Density of states near the Fermi level, work function and surface energy of films with (001) faces that contain silicon

The table below lists the density of states near the Fermi level, work function and surface energy of 10 films with (001) faces that contain silicon, calculated with PBEsol in CP2K.

```
crystal,crystal structure,film,DOS within 0.2 eV of the Fermi level (states/eV per atom),work function (eV),surface energy (J/m²)
TiSi2(001),Fddd,6.4 Å,0.85,3.926,2.155
TiTaSi4(001),P2/c,4.1 Å,0.62,3.989,2.537
Ta3Si4Ge2(001),C222,13.2 Å,0.60,4.496,2.638
LaMnSi2(001),Cmcm,10.0 Å,0.59,3.672,1.557
Ta3SiGe5(001),C2,20.1 Å,0.56,4.593,1.895
NiSi(001),P2_13,11.2 Å,0.34,4.868,1.088
ZrSi2(001),Cmcm,9.1 Å,0.32,4.533,1.766
RhSi(001),P2_1/c,10.2 Å,0.31,4.901,1.855
Pt2SiGe(001),P2_1,16.3 Å,0.30,4.831,0.972
PtSi(001),Pnma,11.8 Å,0.28,4.792,1.819
```

- Of all entries, RhSi(001) had the largest work function (4.901 eV) and LaMnSi2(001) the smallest (3.672 eV).
- As a rule, where the work function was larger, the density of states near the Fermi level was lower.
- The trend did not hold for TiTaSi4(001) compared with LaMnSi2(001). Although TiTaSi4(001) had the larger work function (3.989 eV versus 3.672 eV), its density of states near the Fermi level (0.62 states/eV per atom) was higher than that of LaMnSi2(001) (0.59 states/eV per atom).
- Ta3Si4Ge2(001) (4.496 eV) and ZrSi2(001) (4.533 eV) were nearly equal in work function. The density of states near the Fermi level, however, was 0.60 states/eV per atom for Ta3Si4Ge2(001) and 0.32 states/eV per atom for ZrSi2(001).